Each row of the table below is one of 6 crystals that contain nitrogen. The columns give the elastic constant C11, elastic constant C12 and formation energy, which we calculated with r2SCAN in the unnamed plane-wave code.

```
crystal   structure  C11 (GPa)  C12 (GPa)  formation energy (eV/atom)
Zr2HfN3       P-3m1      474.9     149.98                      −1.930
Y2ScGaN4       R-3m      333.6     135.73                      −1.490
Sc2InN3       P-3m1      412.1     112.49                      −1.413
Zr2MoC2N       P3m1      469.0     147.09                      −0.904
LaSc2N3       P-3m1      295.1      99.71                      −1.799
Zr3N4         I-43d      138.3     120.68                      −1.588
```

Next we compared the elastic constant C11 with the elastic constant C12. Crystals with a higher elastic constant C11 mostly had a higher elastic constant C12 as well, though not in every case. Not all crystals followed this. Compared with Y2ScGaN4, Sc2InN3 had a higher elastic constant C11, 412.1 GPa against 333.6 GPa, and still a lower elastic constant C12, 112.49 GPa against 135.73 GPa. The highest elastic constant C11 in the table belonged to Zr2HfN3, with 474.9 GPa, and the lowest to Zr3N4, with 138.3 GPa.